Table of formation energy, net spin moment per atom and lattice parameter a across crystals of space group Pmmm

The following table gives calculated formation energy, net spin moment per atom and lattice parameter a for 7 crystals of space group Pmmm. The calculations used PBEsol and were carried out in CP2K 2026.2.

| crystal | formation energy (eV/atom) | net moment per atom (μB) | a (Å) |
|---|---|---|---|
| WMoO5 | -2.086 | 0.0 | 3.7785 |
| Ti4Al7Co | -0.400 | 0.1 | 3.8706 |
| MnGe3S4 | -0.423 | 0.6 | 3.7591 |
| AlFeNiRh | -0.399 | 1.0 | 3.3353 |
| AlFePtRh | -0.564 | 1.0 | 3.4033 |
| MnZnNi2 | -0.191 | 1.1 | 2.7391 |
| Fe2NiPt | -0.154 | 1.7 | 2.6247 |

Of the crystals listed, Fe2NiPt has the largest net spin moment per atom (1.7 μB) and WMoO5 has the smallest net spin moment per atom (0.0 μB). In most rows, a larger net spin moment per atom is paired with a smaller lattice parameter a. Treat this as a tendency, not a rule. Ti4Al7Co and WMoO5 go against this tendency. The net spin moment per atom of Ti4Al7Co (0.1 μB) is larger than that of WMoO5 (0.0 μB), yet its lattice parameter a (3.8706 Å) is larger than the lattice parameter a of WMoO5 (3.7785 Å). Splitting the table by whether the crystals contain nickel gives a mean net spin moment per atom of 1.3 μB for those 3 crystals and 0.4 μB for the rest.